### Table of shear modulus and volume per atom for crystals that contain gold

The table lists shear modulus and volume per atom for 17 crystals that contain gold, calculated with SevenNet-0 in SevenNet.

```
crystal           structure  shear modulus (GPa)  volume per atom (Å³)
ScGaAu2O4             P-3m1                 37.1                 13.41
Al5Cu3AgAu               Cm                 21.0                 15.48
Co2Cu2AgAuSn2          Pmmm                 23.9                 15.53
MgCoAu                 Amm2                 24.5                 15.70
Cu2AuPd6Sn3            Pmmm                 21.6                 16.34
Cu5Au5Sn2              P2_1                  9.6                 16.44
Li2Au3Sn               C2/m                 10.9                 17.80
Ag5Au4               I4/mmm                 12.8                 18.07
NaAuC2N2                R-3                  8.3                 18.61
AlAuS2             P6_3/mmc                 25.1                 20.11
Zr5HfAgAu2             Fmm2                 21.5                 21.19
Ag2Au2SeO              Amm2                  9.5                 21.55
AlInAu         half-Heusler                  9.2                 21.76
In2Au          antifluorite                  8.6                 24.95
In8Ag3Au              Pm-3m                  7.3                 25.31
CuAuSn8                C222                  7.5                 25.46
La3Au4                  R-3                 15.0                 26.13
```

ScGaAu2O4 has the highest shear modulus in the table, 37.1 GPa, and In8Ag3Au the lowest, 7.3 GPa. The volume per atom and the shear modulus tend to move in opposite directions across the table. The trend breaks for La3Au4 and NaAuC2N2. Although the volume per atom of La3Au4 is larger, at 26.13 Å³ against 18.61 Å³, its shear modulus of 15.0 GPa is higher than the 8.3 GPa of NaAuC2N2. Mean shear modulus: 8.4 GPa for the 3 entries that contain indium, 17.7 GPa for the rest. Cu2AuPd6Sn3: volume per atom 16.34 Å³, shear modulus 21.6 GPa. Cu5Au5Sn2: volume per atom 16.44 Å³, shear modulus 9.6 GPa. Close in volume per atom, far apart in shear modulus.